# On the minimum optical phonon frequency and density of crystals of space group I4/mmm that contain antimony

Using VASP with PBEsol, the minimum optical phonon frequency and density were computed for 9 crystals of space group I4/mmm that contain antimony. The table below summarises the results.

```
crystal    min. optical phonon at Γ (cm⁻¹)  density (g/cm³)
Li3SbO4                               -136              4.7
Sb2TeS2                                -63              5.9
Sb2SeO2                                -50              7.1
Cs5Sr2Sb3                               23              4.3
BaBe2Sb2                                25              5.6
Mg2Sb                                   63              4.1
Ca2Sb                                   72              3.7
NaFe2Sb2                                80              6.1
K2SrSb2O7                               94              5.1
```

No crystal in the table exceeded K2SrSb2O7 in minimum optical phonon frequency (94 cm⁻¹), and none fell below Li3SbO4 (-136 cm⁻¹). No clear relation between the minimum optical phonon frequency and the density was apparent in this table. Negative entries in the phonon table marked imaginary frequencies. Where one appeared, the structure was not stable in the form that had been computed.